Elastic constant C11, formation energy and Young's modulus of crystals of two elements

Calculated with MACE-MPA-0 in MACE: elastic constant C11, formation energy and Young's modulus of 16 crystals of two elements.

```
crystal   structure  C11 (GPa)  formation energy (eV/atom)  Young's modulus (GPa)
Ge7C           P3m1      111.4                      0.3082                   90.8
Sn3N4         I-43d      136.1                      0.2653                  106.3
Co3Pd    Cu3Au type      282.4                      0.0732                  257.4
Ru3Ge      P6_3/mmc      363.9                      0.0525                  165.0
Sr7Ca         Fm-3m       18.2                      0.0086                   17.7
MnNi      CsCl type      195.3                     −0.0719                  177.0
VRu3     Cu3Au type      361.8                     −0.0722                  295.4
Cd3As2         Ia-3       51.9                     −0.0820                   32.9
V13Co3       P4/mmm      293.8                     −0.0921                  171.4
ScZn5        P6/mmm      134.7                     −0.2114                  129.4
LaIn6        P4/nbm       67.1                     −0.2249                   33.7
GaP        wurtzite      134.2                     −0.4247                  107.7
GaPt3    Cu3Au type      267.1                     −0.4434                  174.0
AlPt3    Cu3Au type      308.3                     −0.6977                  230.8
ZnS          P6_3mc      115.1                     −0.8164                   80.8
MgSe      rock salt      115.7                     −1.2459                  103.1
```

0.3082 eV/atom for Ge7C is the highest formation energy listed. The lowest is −1.2459 eV/atom, for MgSe. No clear link between elastic constant C11 and formation energy appears here. The elastic constant C11 of Sn3N4 (136.1 GPa) hardly differs from that of GaP (134.2 GPa). Their formation energy, at 0.2653 eV/atom and −0.4247 eV/atom, differs a good deal.